The table below lists the mean nearest-neighbour distance, lattice parameter c and band gap of 6 crystals with the wurtzite structure, as calculated with rVV10 in the unnamed plane-wave code.

| crystal | mean nearest-neighbour distance (Å) | c (Å) | band gap (eV) |
|---|---|---|---|
| BN | 1.57 | 4.24 | 5.4 |
| AlN | 1.91 | 5.03 | 4.1 |
| MgO | 1.99 | 5.12 | 3.3 |
| SnO | 2.24 | 5.57 | 1.2 |
| GeSe | 2.63 | 5.96 | 0.9 |
| GeTe | 2.83 | 6.32 | 0.4 |

The largest lattice parameter c in the table belongs to GeTe (6.32 Å), the smallest to BN (4.24 Å). Every crystal occupies the same position in the ranking by lattice parameter c as in the ranking by mean nearest-neighbour distance.